Minimum direct gaps of crystals of three elements

We calculate the minimum direct gaps of 18 crystals of three elements with PBEsol, running SIESTA, and collect the results in this table. A prior relaxation with rev-vdW-DF2 provides the crystal structures for these calculations. The mean atomic mass column needs only the formula of each crystal, not a calculation.

<table>
<tr><th>crystal</th><th>structure</th><th>minimum direct gap (eV)</th><th>mean atomic mass (u)</th></tr>
<tr><td>GeSb2Se4</td><td>R3m</td><td>0.325</td><td>90.29</td></tr>
<tr><td>GaInSe2</td><td>Cm</td><td>0.325</td><td>85.62</td></tr>
<tr><td>GeBi4Te7</td><td>P-3m1</td><td>0.419</td><td>150.15</td></tr>
<tr><td>MoTeSe</td><td>P-6m2</td><td>0.512</td><td>100.84</td></tr>
<tr><td>WTeSe</td><td>P-6m2</td><td>0.569</td><td>130.14</td></tr>
<tr><td>CdPb5S6</td><td>Cmm2</td><td>0.615</td><td>111.73</td></tr>
<tr><td>GeSnSe2</td><td>P2_1/m</td><td>0.775</td><td>87.32</td></tr>
<tr><td>WMoTe4</td><td>P-3m1</td><td>0.911</td><td>131.70</td></tr>
<tr><td>ZnSnO2</td><td>Pm</td><td>1.373</td><td>54.02</td></tr>
<tr><td>CdSnO2</td><td>Pm</td><td>1.467</td><td>65.78</td></tr>
<tr><td>AgBiS2</td><td>P3m1</td><td>1.491</td><td>95.24</td></tr>
<tr><td>GeSnS3</td><td>P2_1/c</td><td>1.526</td><td>57.50</td></tr>
<tr><td>InBiS2</td><td>P3m1</td><td>1.611</td><td>96.98</td></tr>
<tr><td>MgSnO2</td><td>Pm</td><td>1.707</td><td>43.75</td></tr>
<tr><td>MgPbO2</td><td>P4mm</td><td>1.913</td><td>65.88</td></tr>
<tr><td>MgIn2H8</td><td>P-3m1</td><td>3.316</td><td>23.82</td></tr>
<tr><td>MgB2H8</td><td>P-3m1</td><td>4.447</td><td>4.91</td></tr>
<tr><td>MgAl2H8</td><td>P-3m1</td><td>4.576</td><td>7.85</td></tr>
</table>

The 3 crystals that contain hydrogen have a mean minimum direct gap of 4.113 eV. The others average 1.036 eV. As a rule, though not without exceptions, the minimum direct gap is smaller where the mean atomic mass is higher. WMoTe4 and GaInSe2 run against this tendency: WMoTe4 has the higher mean atomic mass (131.70 u against 85.62 u), yet its minimum direct gap is larger (0.911 eV against 0.325 eV).